Calculated defect formation energy, outward shift of the neighbours and maximum shift of a host atom of zinc vacancies in crystals that contain oxygen

For 8 zinc vacancies in crystals that contain oxygen, the defect formation energy, outward shift of the neighbours and maximum shift of a host atom were computed at the SevenNet-l3i5+D3(BJ) level with SevenNet 0.13.0. The results are collected in the table.

```
crystal     crystal structure                                      defect  defect formation energy (eV)  mean outward shift of neighbours (Å)  max. shift of a host atom (Å)
Mg3ZnS3O                 Amm2                Zn vacancy, cell of 31 atoms                           2.9                                   0.0                           0.22
Mg2ZnCdO4                Pmm2                Zn vacancy, cell of 31 atoms                           3.6                                   0.2                           0.22
ScZnInO4                  R3m                Zn vacancy, cell of 27 atoms                           5.4                                   0.2                           0.23
ZnO               zinc blende                Zn vacancy, cell of 31 atoms                           5.5                                   0.2                           0.15
MgZn4O5                    Cm  Zn vacancy (site 3 of 4), cell of 29 atoms                           5.6                                   0.2                           0.20
MgZnO2                  P-4m2                Zn vacancy, cell of 31 atoms                           5.9                                   0.2                           0.20
Zn2Al3GaO8               R-3m                Zn vacancy, cell of 27 atoms                           6.4                                   0.1                           0.09
ZnGa2O4                spinel                Zn vacancy, cell of 27 atoms                           6.6                                   0.1                           0.09
```

The defect formation energy is mostly lower where the maximum shift of a host atom is larger. An exception is formed by the Zn vacancy in ScZnInO4 and the Zn vacancy in Mg3ZnS3O: the maximum shift of a host atom of the Zn vacancy in ScZnInO4 (0.23 Å) is larger than that of the Zn vacancy in Mg3ZnS3O (0.22 Å), yet its defect formation energy (5.4 eV) is higher than that of the Zn vacancy in Mg3ZnS3O (2.9 eV). When the 4 crystals that contain magnesium are taken separately, their mean maximum shift of a host atom is 0.21 Å, against 0.14 Å for all others. The defects are taken as neutral, and their energies refer to atoms exchanged with the pure elements.